## Calculated band gaps for crystals that contain oxygen

The following table gives calculated band gaps for 9 crystals that contain oxygen. The calculations used LDA and were carried out with Quantum ESPRESSO. The crystal structures were relaxed beforehand with r2SCAN. Unlike the other columns, the mean atomic mass is obtained from the formula alone.

| crystal | band gap (eV) | mean atomic mass (u) |
|---|---|---|
| HfO2 (Pca2_1) | 4.35 | 70 |
| NaTaO3 (Fd-3m) | 2.57 | 50 |
| NbSbO4 (Pna2_1) | 2.65 | 46 |
| ZrSnO4 (I4_1/a) | 3.22 | 46 |
| SrZrO3 (I4/mcm) | 3.62 | 45 |
| BaGe2O5 (P-1) | 2.21 | 45 |
| InFeO3 (R3c) | 0.00 | 44 |
| CaSO4 (Cmcm) | 6.01 | 23 |
| Al2SiO5 (Pnma) | 5.08 | 20 |

The band gap does not follow the mean atomic mass in any evident way within this set.